### Calculated mean nearest-neighbour distance and minimum direct gap of crystals of four elements

The table lists the mean nearest-neighbour distance and minimum direct gap of 16 crystals of four elements, calculated with PBEsol in VASP.

```
crystal      structure  mean nearest-neighbour distance (Å)  minimum direct gap (eV)
Zr2SiGeO8          I-4                               1.7897                    4.221
Li2AlGaO4       Pmn2_1                               1.8314                    3.759
LaLuAl2O6       P2_1/c                               1.8632                    3.285
NaInI2O6            Pc                               1.9224                    1.105
RbKAl2F8          Cmmm                               1.9786                    7.133
KLi2CuO2          I4mm                               1.9991                    3.051
TaBi2SbO8           Cm                               2.0190                    2.949
LaNbPb2O6         Amm2                               2.0659                    2.724
K2MgTiO4          Pmm2                               2.1001                    0.629
Ca2ScTaO6       P4/mmm                               2.1017                    1.929
NaLiB2Br8         Amm2                               2.1413                    4.515
Ti4PdPt3Si4      P-43m                               2.5191                    0.880
Zr2HfPb3S9        P3m1                               2.5214                    0.795
KLiCu2Te2        P-3m1                               2.7732                    0.840
LaTlAsCl           R3m                               2.9554                    2.095
GePb4Te4Se         R3m                               3.0761                    0.483
```

Zr2SiGeO8 marks the lower end of the mean nearest-neighbour distance values with 1.7897 Å, and GePb4Te4Se the upper end with 3.0761 Å. Ranking the crystals by mean nearest-neighbour distance and by minimum direct gap gives broadly opposite orders, with a larger mean nearest-neighbour distance usually meaning a smaller minimum direct gap. NaLiB2Br8 departs from this tendency: its mean nearest-neighbour distance is larger than that of NaInI2O6 (2.1413 Å against 1.9224 Å), yet its minimum direct gap is larger (4.515 eV against 1.105 eV).